# Results for crystals of space group C2/m that contain tin: maximum zone-centre phonon frequency without LO shift, minimum optical phonon frequency and formation energy

This table holds maximum zone-centre phonon frequency without LO shift, minimum optical phonon frequency and formation energy of 11 crystals of space group C2/m that contain tin, all worked out by calculation in the unnamed plane-wave code with PBEsol.

| crystal | max. phonon at Γ, no LO shift (cm⁻¹) | min. optical phonon at Γ (cm⁻¹) | formation energy (eV/atom) |
|---|---|---|---|
| Si4Sn | 487.91 | 60.11 | 0.08 |
| CuAu5Sn6 | 204.79 | 31.63 | -0.19 |
| NiCuPd2Sn4 | 236.13 | 70.15 | -0.37 |
| GeSn5Se6 | 145.15 | -38.37 | -0.41 |
| CdSn5S6 | 228.27 | 35.51 | -0.47 |
| SnPb3Se4 | 142.97 | 44.82 | -0.52 |
| Mg2GeSnO6 | 688.81 | 76.25 | -2.05 |
| Sr4SnPbO8 | 675.82 | -65.58 | -2.28 |
| Al2Ga2SnO8 | 819.78 | 126.82 | -2.30 |
| Si3SnO8 | 869.18 | 172.74 | -2.43 |
| Al4SnO8 | 842.78 | 140.00 | -2.74 |

The minimum optical phonon frequency and the maximum zone-centre phonon frequency without LO shift broadly rise together in this table. SnPb3Se4 goes against this. Its minimum optical phonon frequency is higher than that of Sr4SnPbO8 (44.82 cm⁻¹ against -65.58 cm⁻¹), yet its maximum zone-centre phonon frequency without LO shift is lower (142.97 cm⁻¹ against 675.82 cm⁻¹). Of the crystals listed, Si3SnO8 has the highest minimum optical phonon frequency (172.74 cm⁻¹). The lowest belongs to Sr4SnPbO8 (-65.58 cm⁻¹).

Frequencies below zero in the table are imaginary. They show that this form of the structure is not stable.